Results for crystals of space group Cm: volume per atom and formation energy

We calculate the volume per atom and formation energy of 14 crystals of space group Cm with PBEsol, using VASP 6.6.1, and collect the values in the table below. The column for mean atomic mass comes from the formula alone and not from the calculations.

```
crystal        volume per atom (Å³)  mean atomic mass (u)  formation energy (eV/atom)
Al2GaIn3Sb6                   31.78                 99.89                      -0.077
In4N3Cl3                      20.59                 60.77                      -0.166
Hg2PbTe2Se                    32.45                157.09                      -0.195
Bi3SbTe5Se                    32.24                146.57                      -0.206
AlGa2In3As3P3                 24.05                 69.05                      -0.246
AlGa2SbAs2                    24.67                 73.01                      -0.253
Ga6SbAs3P2                    22.65                 68.90                      -0.284
Al5SbAs4                      24.09                 55.64                      -0.355
Ga2InN3                       12.63                 49.38                      -0.371
Ag2HgSiSe3O                   22.97                 87.17                      -0.449
CoNiRu2Si8                    13.50                 45.37                      -0.496
ZnGaCuSe3                     21.86                 72.59                      -0.515
HfTa2Nb3C6                    11.17                 74.26                      -0.731
CdSnO3                        12.55                 55.82                      -1.406
```

Where the formation energy is higher, the volume per atom is mostly larger too. An exception is In4N3Cl3: its formation energy of -0.166 eV/atom is higher than that of Al5SbAs4 (-0.355 eV/atom), while its volume per atom of 20.59 Å³ is smaller than that of Al5SbAs4 (24.09 Å³). The formation energy is highest for Al2GaIn3Sb6, at -0.077 eV/atom, and lowest for CdSnO3, at -1.406 eV/atom.